## Crystals that contain scandium: formation energy, mean nearest-neighbour distance and band gap

The table lists the formation energy, mean nearest-neighbour distance and band gap of 9 crystals that contain scandium. All values were calculated with PBEsol in VASP 6.6.1.

```
crystal     structure  formation energy (eV/atom)  mean nearest-neighbour distance (Å)  band gap (eV)
Sc5Al2Sb7        C2/m                      -0.608                                 2.86          0.000
Sc2GeS4         I-4m2                      -1.405                                 2.54          0.229
Y3Sc2InN6          Pm                      -1.573                                 2.29          0.498
ScGa2InN4        R-3m                      -0.546                                 2.18          1.295
ScTiN2           P4mm                      -2.000                                 2.12          0.000
LaYSc2O6           Cm                      -3.546                                 2.10          3.249
ScAlGa2O6      P4/mmm                      -1.572                                 1.99          0.000
ScGaO3           C2/c                      -2.628                                 1.87          2.761
ScTaSiGeO8      I-4m2                      -2.755                                 1.75          3.805
```

Of all crystals in the table, Sc5Al2Sb7 has the largest mean nearest-neighbour distance, at 2.86 Å. The smallest mean nearest-neighbour distance belongs to ScTaSiGeO8, at 1.75 Å. A larger mean nearest-neighbour distance usually means a higher formation energy in this table. The link is a tendency, not an exact one. Compare Sc2GeS4 with ScGa2InN4. The mean nearest-neighbour distance of Sc2GeS4 is larger, 2.54 Å against 2.18 Å. But the formation energy of Sc2GeS4 is lower, -1.405 eV/atom against -0.546 eV/atom. For ScTiN2 and LaYSc2O6, the mean nearest-neighbour distance nearly matches, at 2.12 Å and 2.10 Å. The formation energy clearly does not, at -2.000 eV/atom and -3.546 eV/atom.

PBEsol tends to give band gaps below the measured values.